This table covers 16 crystals of space group C2/m. Their mean nearest-neighbour distance, maximum zone-centre phonon frequency without LO shift, minimum direct gap and formation energy were calculated with r2SCAN+D3(BJ) using the unnamed code.

| crystal | mean nearest-neighbour distance (Å) | max. phonon at Γ, no LO shift (cm⁻¹) | minimum direct gap (eV) | formation energy (eV/atom) |
|---|---|---|---|---|
| BiBr | 2.94 | 150.4 | 0.98 | -0.67 |
| LiAsI4 | 2.88 | 252.4 | 1.72 | -0.82 |
| SbBr3O | 2.40 | 765.5 | 0.31 | -0.84 |
| CdHgCl4 | 2.65 | 226.4 | 3.08 | -1.11 |
| ZnCdCl4 | 2.50 | 249.2 | 4.59 | -1.39 |
| KSn2BiO6 | 2.08 | 743.4 | 2.51 | -1.57 |
| MgAs2O6 | 1.72 | 969.2 | 3.59 | -1.62 |
| NbBr3O | 2.34 | 790.2 | 1.80 | -1.72 |
| MgSb2O6 | 1.93 | 822.1 | 2.16 | -1.78 |
| MgCdCl4 | 2.53 | 301.5 | 4.84 | -1.81 |
| TaBr3O | 2.34 | 825.8 | 2.29 | -1.81 |
| Sc2Se3 | 2.63 | 306.4 | 1.22 | -1.94 |
| CaMgH4O4 | 1.21 | 3826.5 | 4.87 | -1.95 |
| MgP2O6 | 1.58 | 1279.0 | 6.23 | -2.37 |
| Si3GeO8 | 1.77 | 940.3 | 5.00 | -2.66 |
| KHf2BiO6 | 2.08 | 776.8 | 3.68 | -2.72 |

In this set the formation energy is highest for BiBr (-0.67 eV/atom) and lowest for KHf2BiO6 (-2.72 eV/atom). A higher formation energy goes, on the whole, with a lower maximum zone-centre phonon frequency without LO shift. MgAs2O6 runs against this tendency: its formation energy of -1.62 eV/atom is higher than that of Sc2Se3 (-1.94 eV/atom), yet its maximum zone-centre phonon frequency without LO shift, 969.2 cm⁻¹, is higher than the 306.4 cm⁻¹ of Sc2Se3. Not all of these crystals need exist outside of calculations, since calculations of this kind do not show whether they can be made.